### Calculated volume per atom and density for crystals of space group R3m

The values in this table are volume per atom and density for 15 crystals of space group R3m, calculated in MACE 0.3.16 at the MACE-MPA-0 level. Unlike the other columns, the mean atomic mass does not depend on the calculations. It is given by the formula.

```
crystal,volume per atom (Å³),mean atomic mass (u),density (g/cm³)
Ni2Pd2Pt3,14.5,130.78,15.00
CdSnSb2,36.0,118.66,5.47
Zn3CdTe4,31.5,102.37,5.40
In7As3P4,27.9,82.31,4.89
Zn2GaCuSe4,23.7,72.49,5.08
LiBTe2,23.5,68.24,4.82
Si7Ge3Sn4,24.9,63.52,4.24
YGa3B3,17.0,47.21,4.61
ZrGe2SnO6,14.7,45.12,5.11
Ga3PO7,11.5,32.01,4.64
TiCrCN,8.8,31.47,5.97
MgCu2O4,10.5,30.77,4.84
Si7GeSnC7,12.3,29.50,3.97
LiGaO2,11.3,27.17,4.00
SiC4,7.6,15.23,3.34
```

Crystals with a higher mean atomic mass tend to have a larger volume per atom as well, though this is a tendency rather than a strict rule. An example that does not fit is Ni2Pd2Pt3 against Si7Ge3Sn4: 130.78 u against 63.52 u in mean atomic mass, but 14.5 Å³ against 24.9 Å³ in volume per atom, so the volume per atom of Ni2Pd2Pt3 is smaller. Splitting the table helps here: the 3 crystals that contain carbon average 9.6 Å³ in volume per atom, the others 20.6 Å³.